The following table holds calculated values. It gives the effective hole mass and band gap for 10 crystals of space group P31m. The calculations used LDA in CP2K. Before these calculations, the structures were relaxed with another method. That method was PBEsol. The column for mean atomic mass needs no calculation. It is taken from the chemical formula. Measured band gaps are usually larger than those from LDA. Whether each of these crystals can be made is not shown by these calculations. Some have so far existed only on paper.

```
crystal,hole mass (mₑ),mean atomic mass (u),band gap (eV)
Al3GaB2N6,0.7,21.36,3.91
Zn3SeS2,0.3,56.54,1.59
Pb3SeS2,0.2,127.45,0.99
Mg3Hg3SeS5,0.2,76.16,0.47
Al3GaB2P6,0.4,29.84,0.82
B6P5N,0.4,19.48,0.89
ScIn2B3N6,1.5,32.59,1.67
Al3Ga2BN6,0.6,26.27,3.42
Mg3SeS2,0.6,36.00,2.73
B6PN5,0.7,13.82,3.54
```

The 5 crystals that contain nitrogen have a mean effective hole mass of 0.8 mₑ. The remaining crystals have a mean of 0.3 mₑ. Where the effective hole mass is larger, the band gap is usually larger too. Compare Al3GaB2P6 with Pb3SeS2. The effective hole mass is larger for Al3GaB2P6 (0.4 mₑ against 0.2 mₑ). The band gap is smaller for Al3GaB2P6 (0.82 eV against 0.99 eV). This runs against the tendency.